### Calculated density of states near the Fermi level, net spin moment per atom and work function of films that contain iron

For 7 films that contain iron, the density of states near the Fermi level, net spin moment per atom and work function were obtained from vdW-DF-C09 calculations carried out with SIESTA, and the results are collected in the following table. Before the calculations, the structures were relaxed with PBE.

```
crystal          crystal structure                     film  DOS within 0.2 eV of the Fermi level (states/eV per atom)  net moment per atom (μB)  work function (eV)
LiFeAs(100)                 P4/nmm                    7.6 Å                                                       0.73                      0.56               4.028
FeHSe2(010)                   Pnnm                    5.9 Å                                                       0.93                      0.60               4.885
MnFeNi4Si2(110)                  –   8 Å, Fe at the surface                                                       0.85                      0.94               4.691
FeNi3(111)              Cu3Au type                   10.2 Å                                                       0.87                      1.23               5.053
FeNi(11-20)                WC type                    5.0 Å                                                       1.06                      1.79               4.070
Fe2Co5(0001)                     –  14 Å, Fe at the surface                                                       1.11                      1.85               4.881
Fe2Co2Ni(001)                 C2/m                    5.5 Å                                                       1.43                      1.96               3.954
```

As a rule, those crystals whose density of states near the Fermi level is higher also have a net spin moment per atom that is larger. Not every pair follows the trend. FeHSe2(010), whose density of states near the Fermi level is higher than that of MnFeNi4Si2(110) (0.93 states/eV per atom versus 0.85 states/eV per atom), has a net spin moment per atom of 0.60 μB, which is smaller than the 0.94 μB found for MnFeNi4Si2(110). Of all the entries, Fe2Co2Ni(001) shows the largest net spin moment per atom (1.96 μB) and LiFeAs(100) the smallest (0.56 μB).